The following table collects Debye temperature and effective electron mass for 9 crystals of space group Amm2. These are calculated values, obtained with PBEsol using GPAW.

```
crystal       elastic Debye temperature (K)  electron mass (mₑ)
In2IBr                               136.62               0.177
Zn4TeSe3                             258.89               0.088
Mg2ZnCdSeS3                          274.23               0.190
Sc2AlGaAs4                           149.07               0.387
SnPbSb2Cl2O4                         259.41               0.329
Al3InSb2As2                          286.14               0.071
Al4AsP3                              482.78               0.301
Mg2Cd2SeS3                           243.97               0.182
Al4As3P                              408.88               0.298
```

- Of all the crystals listed, Sc2AlGaAs4 has the largest effective electron mass, at 0.387 mₑ. The smallest effective electron mass belongs to Al3InSb2As2, at 0.071 mₑ.
- If we compare the Debye temperature with the effective electron mass, no clear pattern appears in this set of crystals.
- If we take the 3 crystals that contain selenium, their mean effective electron mass is 0.153 mₑ. For the remaining crystals it is 0.261 mₑ.
- Zn4TeSe3 and SnPbSb2Cl2O4 have nearly the same Debye temperature (258.89 K and 259.41 K), but clearly different effective electron masses: 0.088 mₑ and 0.329 mₑ.